## Crystals with the Heusler structure that contain tin: density and lattice parameter a

For 10 crystals with the Heusler structure that contain tin, the density and lattice parameter a given below were obtained from PBEsol calculations carried out in GPAW 26.7.0.

| crystal | density (g/cm³) | a (Å) |
|---|---|---|
| NiAg2Sn | 10.02 | 6.388 |
| VRh2Sn | 10.27 | 6.239 |
| NiAu2Sn | 14.32 | 6.424 |
| ScNi2Sn | 7.94 | 6.171 |
| MnNi2Sn | 9.13 | 5.960 |
| Ni2WSn | 12.59 | 6.051 |
| NiCu2Sn | 9.45 | 5.981 |
| ScPd2Sn | 9.14 | 6.492 |
| ZrFe2Sn | 9.14 | 6.161 |
| CuRh2Sn | 11.12 | 6.143 |

Lattice parameter a and density do not appear to be related in any clear way here. Replacing one element successively by those below it in its group raises the lattice parameter a at each step (NiCu2Sn 5.981 Å, NiAg2Sn 6.388 Å, NiAu2Sn 6.424 Å).